**Table of electron affinity, ionisation energy, surface energy and minimum direct gap for films with (010) faces**

For 7 films with (010) faces, we calculated the electron affinity, ionisation energy, surface energy and minimum direct gap with PBEsol in GPAW 26.7.0, and the results are listed in the table.

\begin{tabular}{lrrrrrr}
\hline
crystal & crystal structure & film & electron affinity (eV) & ionisation energy (eV) & surface energy (J/m²) & minimum direct gap (eV) \\
\hline
GePbSeS(010) & Pmn2\_1 & 11.5 Å & 3.020 & 3.622 & 0.2 & 0.8 \\
Pb2TeSe(010) & Pmc2\_1 & 7.5 Å & 2.970 & 3.914 & 0.3 & 1.3 \\
ScInN2(010) & Pmmn & 9.1 Å & 2.795 & 4.198 & 1.1 & 1.9 \\
RbHfAgTe3(010) & P2\_1/m & 8.3 Å & 3.508 & 4.651 & 0.3 & 1.2 \\
Al2InAsP2(010) & Imm2 & 12.0 Å & 4.502 & 5.239 & 1.0 & 1.4 \\
ZnSiN2(010) & Pna2\_1 & 12.5 Å & 3.523 & 6.090 & 2.2 & 2.8 \\
TiO2(010) & Pbca & 9.2 Å & 5.309 & 7.920 & 1.0 & 2.6 \\
\hline
\end{tabular}

On the whole, surface energy and minimum direct gap move in the same direction here. Crystals with a higher surface energy mostly show a larger minimum direct gap. The tendency does not hold everywhere. Take ScInN2(010) and TiO2(010): ScInN2(010) has the higher surface energy, 1.1 J/m² against 1.0 J/m², but its minimum direct gap of 1.9 eV is smaller than the 2.6 eV of TiO2(010). If we sort the table by minimum direct gap, ZnSiN2(010) comes out on top with 2.8 eV and GePbSeS(010) at the bottom with 0.8 eV.